**Films that contain indium: electron affinity, band gap and ionisation energy**

Using CP2K with LDA, we computed the electron affinity, band gap and ionisation energy of 13 films that contain indium. The table gives the values. Structure relaxation had been done in advance, with PBEsol.

| crystal | crystal structure | film | electron affinity (eV) | band gap (eV) | ionisation energy (eV) |
|---|---|---|---|---|---|
| Sc2InN3(010) | Immm | 6.8 Å | 3.381 | 1.065 | 4.4 |
| La2ScInO6(010) | P2_1/c | 8.5 Å | 3.417 | 2.552 | 6.0 |
| Ga3In2As5(11-20) | R3m | 4.1 Å | 3.780 | 1.477 | 5.3 |
| AlGaInSb2P(110) | C222_1 | 17.2 Å | 3.899 | 0.745 | 4.6 |
| GaInP2(100) | Pmn2_1 | 4.0 Å | 3.970 | 1.900 | 5.9 |
| ScIn2Cu3O6(010) | C2/m | 14.8 Å | 4.126 | 0.619 | 4.7 |
| ScAlIn2As4(11-20) | P3m1 | 6.3 Å | 4.192 | 0.888 | 5.1 |
| Al4InAs2P3(100) | Imm2 | 8.0 Å | 4.393 | 1.100 | 5.5 |
| Cs2InAgF6(110) | Fm-3m | 9.6 Å | 4.425 | 1.907 | 6.3 |
| InSb(11-20) | wurtzite | 6.9 Å | 4.441 | 0.627 | 5.1 |
| Ga2InAsP2(010) | Imm2 | 18.0 Å | 4.594 | 0.521 | 5.1 |
| GaInSbAs(11-20) | P3m1 | 6.4 Å | 4.679 | 0.358 | 5.0 |
| In3Sb2P(010) | Imm2 | 6.7 Å | 4.687 | 0.239 | 4.9 |

Of the crystals in the table, Cs2InAgF6(110) had the highest ionisation energy (6.3 eV) and Sc2InN3(010) the lowest ionisation energy (4.4 eV). On the whole, the band gap tended to be larger where the ionisation energy was higher. An exception to this was found in Ga2InAsP2(010) compared with Sc2InN3(010): 5.1 eV against 4.4 eV for the ionisation energy, which is higher for Ga2InAsP2(010), but 0.521 eV against 1.065 eV for the band gap, which is smaller for Ga2InAsP2(010). GaInSbAs(11-20) and AlGaInSb2P(110) also went against the trend: GaInSbAs(11-20) had the higher ionisation energy (5.0 eV against 4.6 eV), yet its band gap was smaller than that of AlGaInSb2P(110) (0.358 eV against 0.745 eV).